Substitution energy, distance to the site's neighbours and change in volume per atom computed for point defects in crystals that contain rhodium

Table 1 gives calculated values of substitution energy, distance to the site's neighbours and change in volume per atom for 10 point defects in crystals that contain rhodium. The calculations used PBEsol and were run in Quantum ESPRESSO.

| crystal | crystal structure | defect | substitution energy (eV) | mean distance to neighbours (Å) | change in volume (%) |
|---|---|---|---|---|---|
| RhIr3O8 | Cmmm | Cl-doped, cell of 24 atoms | 2.8 | 2.19 | 3.753 |
| Rh2O3 | R-3c | Pt-doped, cell of 40 atoms | 1.8 | 2.07 | 0.809 |
| Al4CuRh | I422 | Au-doped, cell of 24 atoms | 1.5 | 2.62 | 1.400 |
| BaRh2As2 | I4/mmm | Pb-doped, cell of 25 atoms | 1.3 | 2.68 | 2.143 |
| Rh2As | antifluorite | Sn-doped, cell of 24 atoms | 1.1 | 2.58 | 2.182 |
| RhBO3 | R-3c | Pb-doped, cell of 40 atoms | 0.8 | 2.28 | 4.777 |
| RhTe2 | Pa-3 | I-doped, cell of 24 atoms | 0.4 | 2.83 | 0.599 |
| Li4RhH4 | I4/m | N-doped, cell of 36 atoms | 0.1 | 1.88 | 0.542 |
| Rh | fcc | Ir-doped, cell of 27 atoms | -0.1 | 2.67 | 0.133 |
| RhIrO4 | Cmmm | Fe-doped, cell of 24 atoms | -1.1 | 1.90 | -2.002 |

Of the crystals listed, Pb-doped RhBO3 has the largest change in volume per atom, at 4.777 %. The smallest change in volume per atom belongs to Fe-doped RhIrO4, at -2.002 %. Where the substitution energy is higher, the change in volume per atom is usually larger as well. The trend does not hold for Pt-doped Rh2O3 relative to Pb-doped RhBO3. The substitution energy is higher for Pt-doped Rh2O3 (1.8 eV) than for Pb-doped RhBO3 (0.8 eV). The change in volume per atom of Pt-doped Rh2O3 (0.809 %) is nonetheless smaller than that of Pb-doped RhBO3 (4.777 %).

Each defect is taken as neutral. Its energy is defined for atoms exchanged with the pure elements.